Minimum direct gap and ionisation energy for a set of sheets that contain oxygen

Calculations with HSE06@PBE in GPAW gave the minimum direct gap and ionisation energy of 10 sheets that contain oxygen, which are listed here. All structures were relaxed with rev-vdW-DF2 before these calculations.

| crystal | form | minimum direct gap (eV) | ionisation energy (eV) |
|---|---|---|---|
| WCl2O2 | 2 layers | 3.333 | 9.0 |
| MgSnO2 | 2 layers | 2.607 | 5.4 |
| GePbO2 | single layer | 3.771 | 5.3 |
| ZnPtO2 | 3 layers | 2.292 | 6.8 |
| CdH2O2 | 2 layers | 3.621 | 5.7 |
| GeSn3O4 | single layer | 3.846 | 6.1 |
| As3H5O10 | 2 layers | 5.123 | 8.8 |
| LiH2NO3 | 2 layers | 4.496 | 6.9 |
| GeSiO3 | single layer | 5.746 | 6.7 |
| HfSnO3 | 2 layers | 4.428 | 5.6 |

At 5.746 eV, the minimum direct gap of GeSiO3 is the largest in the set. That of ZnPtO2, 2.292 eV, is the smallest. Sorting by the ionisation energy does not bring the minimum direct gap into any recognizable order.